Calculated values of ionisation energy, minimum direct gap and electron affinity for 9 films with (10-10) faces that contain carbon are given below. All runs used PBE in GPAW.

| crystal | crystal structure | film | ionisation energy (eV) | minimum direct gap (eV) | electron affinity (eV) |
|---|---|---|---|---|---|
| SiC(10-10) | wurtzite | 16.1 Å, H-capped | 4.9 | 2.87 | 2.4 |
| C(10-10) | P6_3/mmc | 8.7 Å, H-capped | 3.1 | 2.17 | 0.9 |
| Si5SnC6(10-10) | P31m | 9.5 Å | 5.8 | 2.15 | 4.1 |
| HfSiC2(10-10) | P6_3mc | 5.8 Å | 4.7 | 1.08 | 3.8 |
| TiSiC2(10-10) | P6_3mc | 8.4 Å | 4.9 | 0.67 | 4.3 |
| ZrSiC2(10-10) | P6_3mc | 8.8 Å | 4.2 | 0.53 | 3.7 |
| ZrHfC2(10-10) | R-3m | 3.8 Å | 3.6 | 0.48 | 3.2 |
| NbGaC2(10-10) | P6_3mc | 5.9 Å | 3.6 | 0.26 | 3.3 |
| VGaC2(10-10) | P6_3mc | 14.3 Å | 3.9 | 0.25 | 3.7 |

Crystals with a larger electron affinity mostly had a higher ionisation energy as well. Against this tendency, the ionisation energy of VGaC2(10-10) (3.9 eV) was lower than that of SiC(10-10) (4.9 eV), even though VGaC2(10-10) had the larger electron affinity (3.7 eV against 2.4 eV). Mean ionisation energy: 4.9 eV for the 5 crystals that contain silicon, 3.5 eV for the others. At the top of the range for ionisation energy stood Si5SnC6(10-10) with 5.8 eV, and at the bottom stood C(10-10) with 3.1 eV.